**Computed density of states near the Fermi level and maximum shift of a host atom of point defects in crystals that contain nickel**

Using PBE within VASP, we calculated the density of states near the Fermi level and maximum shift of a host atom of 9 point defects in crystals that contain nickel. The results are collected in the table.

| crystal | crystal structure | defect | DOS within 0.4 eV of the Fermi level (states/eV per atom) | max. shift of a host atom (Å) |
|---|---|---|---|---|
| Ni3S4 | Fd-3m | S interstitial, cell of 29 atoms | 0.6 | 0.9 |
| NiSbTe4 | P2/m | H interstitial, cell of 25 atoms | 0.6 | 0.7 |
| NiTe2 | CdI2 type | Ni-on-Te antisite, cell of 27 atoms | 0.6 | 0.3 |
| Ti4Al11Ni | P4mm | Ti vacancy (site 3 of 4), cell of 31 atoms | 0.5 | 0.2 |
| NiSi | P2_13 | Si-on-Ni antisite, cell of 32 atoms | 0.4 | 0.2 |
| Al3Ni2 | P-3m1 | Ni-on-Al antisite (6-fold site), cell of 30 atoms | 0.4 | 0.1 |
| Co2NiSi6 | P-3m1 | Si vacancy (next to 3 Co, 1 Ni and 6 Si), cell of 35 atoms | 0.3 | 0.1 |
| Ni3Pd2 | I4/mmm | Pd-on-Ni antisite (next to 4 Ni and 8 Pd), cell of 25 atoms | 1.5 | 0.1 |
| ScNi2Si2 | I4/mmm | Ni-on-Si antisite, cell of 25 atoms | 0.7 | 0.0 |

Among the crystals considered, the Pd-on-Ni antisite in Ni3Pd2 has the highest density of states near the Fermi level (1.5 states/eV per atom), while the Si vacancy in Co2NiSi6 has the lowest (0.3 states/eV per atom). The present results reveal no clear association between density of states near the Fermi level and maximum shift of a host atom.